The table below gives the lattice parameter a, formation energy and density of 16 crystals of space group P-62m that contain silicon, calculated with MACE-MPA-0 in MACE 0.3.16. The mean atomic mass follows from the formula of each crystal and was not calculated.

```
crystal     a (Å)  formation energy (eV/atom)  density (g/cm³)  mean atomic mass (u)
Pt6Si2Ge    6.541                     -0.5100            15.82                   144
Pt2Si       6.488                     -0.6173            15.64                   139
HfReSi      6.941                     -0.7830            13.71                   131
PdPtSi      6.454                     -0.7058            12.38                   110
Ru2Si       6.051                     -0.2819             9.43                    77
PdRuSi      6.372                     -0.4595             9.29                    79
Ti2W3SiC6   6.078                     -0.0554             8.81                    62
NiPdSi      6.103                     -0.6218             8.40                    64
CoMoSi      6.022                     -0.4621             8.18                    61
Zr3VRu3Si2  6.573                     -0.7312             7.69                    76
ZrRuSi      6.775                     -0.9457             7.55                    73
Ni6Si2B     6.158                     -0.4870             7.52                    47
Co2Si       5.835                     -0.3500             7.26                    49
YAgSi       7.077                     -0.6090             6.15                    75
Ti3Ni3Si2B  6.766                     -0.4642             5.79                    43
Ti6Si2B     6.732                     -0.6636             4.47                    39
```

- Here formation energy and lattice parameter a tend to go in opposite directions: where the formation energy is higher, the lattice parameter a is mostly smaller.
- YAgSi and Zr3VRu3Si2 run against this: YAgSi has the higher formation energy (-0.6090 eV/atom against -0.7312 eV/atom), yet its lattice parameter a is larger (7.077 Å against 6.573 Å).
- The lattice parameter a runs from 5.835 Å for Co2Si up to 7.077 Å for YAgSi.